**On the densities of states at the Fermi level of crystals that contain bismuth**

Using GPAW with WC, we computed densities of states at the Fermi level for 6 crystals that contain bismuth. The values follow. Structures were relaxed beforehand with PBEsol. The mean atomic mass is not a calculated result but follows from the formula.

```
crystal            mean atomic mass (u)  DOS at the Fermi level (states/eV per atom)
InBi (Pmmn)                       161.9                                        0.464
Cs2HgBiF6 (Fm-3m)                  78.9                                        0.348
Rb2HgBiF6 (Fm-3m)                  69.4                                        0.327
K2HgBiF6 (Fm-3m)                   60.2                                        0.317
Tl2HgBiF6 (Fm-3m)                  93.2                                        0.273
Ga2BiSb (R3m)                     117.5                                        0.033
```

The density of states at the Fermi level and the mean atomic mass show no clear relation in this table. Such calculations do not establish that each crystal can be made, and some of them exist only on paper.